**Point defects in crystals that contain oxygen: calculated maximum atomic spin moment, maximum shift of a host atom, gap between filled and empty levels and outward shift of the neighbours**

Here we look at 11 point defects in crystals that contain oxygen. Their maximum atomic spin moment, maximum shift of a host atom, gap between filled and empty levels and outward shift of the neighbours, given in the table, come from calculations with r2SCAN+D3(BJ) carried out in the unnamed plane-wave code.

```
crystal     crystal structure                                      defect  max. spin moment of an atom (μB)  max. shift of a host atom (Å)  gap between filled and empty levels (eV)  mean outward shift of neighbours (Å)
K3NbO8                  I-42m  K vacancy (12-fold site), cell of 23 atoms                             0.093                           0.10                                     0.000                                   0.0
Y2O3                     Ia-3   Y vacancy (site 2 of 2), cell of 39 atoms                             0.377                           0.23                                     0.019                                   0.2
Cu2SO4                   Fddd          S-on-Cu antisite, cell of 28 atoms                             0.394                           1.11                                     0.160                                   0.2
RbBe2BO3F2                R32                Be vacancy, cell of 35 atoms                             0.403                           0.34                                     0.072                                   0.1
Zn2CdO3                  P3m1  Zn vacancy (site 3 of 4), cell of 47 atoms                             0.430                           0.16                                     0.000                                   0.2
GeO2                 P4_2/mnm                Ge vacancy, cell of 47 atoms                             0.462                           0.10                                     0.000                                   0.1
AgCNO                    Cmcm                 C vacancy, cell of 31 atoms                             0.488                           1.47                                     0.876                                  −1.4
In2Ge2O7                Fd-3m                Ge vacancy, cell of 43 atoms                             0.575                           0.30                                     0.035                                   0.2
Si3SnO8                  C2/m  Si vacancy (site 2 of 2), cell of 47 atoms                             0.636                           0.24                                     0.000                                   0.1
LiTaO3                    R3c         Li-on-Ta antisite, cell of 40 atoms                             0.884                           0.26                                     0.000                                   0.1
Th2SiGeO8               I-4m2                Si vacancy, cell of 47 atoms                             0.894                           0.08                                     0.137                                   0.1
```

Of all the crystals in the table, the Si vacancy in Th2SiGeO8 has the largest maximum atomic spin moment, 0.894 μB, and the K vacancy in K3NbO8 the smallest, 0.093 μB. No clear connection between the outward shift of the neighbours and the maximum atomic spin moment can be read from these values.